Below are the mean nearest-neighbour distance and layer spacing of 11 sheets that contain niobium. They were calculated, not measured. The method was PBE+D3(BJ), and the program was GPAW.

```
crystal,form,mean nearest-neighbour distance (Å),layer spacing (Å)
Nb4SiTe4,2 layers,2.68,8.89
NbTeSe,3 layers,2.66,6.52
LuNbSe6,2 layers,2.58,9.49
NbMoSe4,2 layers,2.55,6.30
NbBiSe2S2,3 layers,2.52,5.74
ScNbP2Br2,3 layers,2.51,5.80
NbSnSeS3,2 layers,2.50,5.75
NbS2,"turned 180°, S over Nb",2.47,5.99
NbBrN,"parallel, Br over N",2.28,5.88
NbBiC2,2 layers,2.12,7.19
Nb2O5,2 layers,1.83,7.12
```

No clear tendency links the mean nearest-neighbour distance to the layer spacing here. The mean nearest-neighbour distance is almost equal for Nb4SiTe4 and NbTeSe, at 2.68 Å and 2.66 Å. The layer spacing is not. It is 8.89 Å for Nb4SiTe4 and 6.52 Å for NbTeSe. LuNbSe6 has the largest layer spacing of the table, 9.49 Å. NbBiSe2S2 has the smallest, 5.74 Å. Split the table into the 3 crystals that contain sulfur and the others. The mean layer spacing is 5.83 Å in the first group. It is 7.15 Å in the second.